**Table of shear modulus, elastic constant C44, effective electron mass and band gap for crystals that contain magnesium**

This table covers 10 crystals that contain magnesium. For each one it gives the shear modulus, elastic constant C44, effective electron mass and band gap. We calculated these with PBE+D3, using SIESTA 5.4.2.

```
crystal        structure  shear modulus (GPa)  C44 (GPa)  electron mass (mₑ)  band gap (eV)
CaMgGe      half-Heusler                 28.1      22.51                 0.4          0.881
MgHgI4             P-4m2                  4.9       6.41                 0.4          1.959
MgZnPF             P-6m2                 32.6      26.19                 0.3          0.324
Mg4TeSe3           P-43m                 14.4      20.68                 0.2          2.346
Mg2PI                R3m                  9.9       4.58                 0.2          1.174
MgTe         zinc blende                 11.1      15.71                 0.2          2.577
MgHgS2             P-4m2                 14.4      21.66                 0.2          1.346
Mg2CdHg2S5         I-4m2                 14.3      21.49                 0.1          1.117
MgZnSe2              R3m                 19.3      15.62                 0.1          1.799
MgHgS2               R3m                 14.6      13.19                 0.1          0.932
```

The shear modulus and the elastic constant C44 tend to rise together. A crystal with a higher shear modulus usually has a higher elastic constant C44 too. MgZnSe2 does not fit the trend when compared with Mg2CdHg2S5. It has the higher shear modulus of the two (19.3 GPa and 14.3 GPa). However, its elastic constant C44 is lower (15.62 GPa and 21.49 GPa). MgZnPF has the highest elastic constant C44 in the table, at 26.19 GPa. Mg2PI has the lowest elastic constant C44, at 4.58 GPa.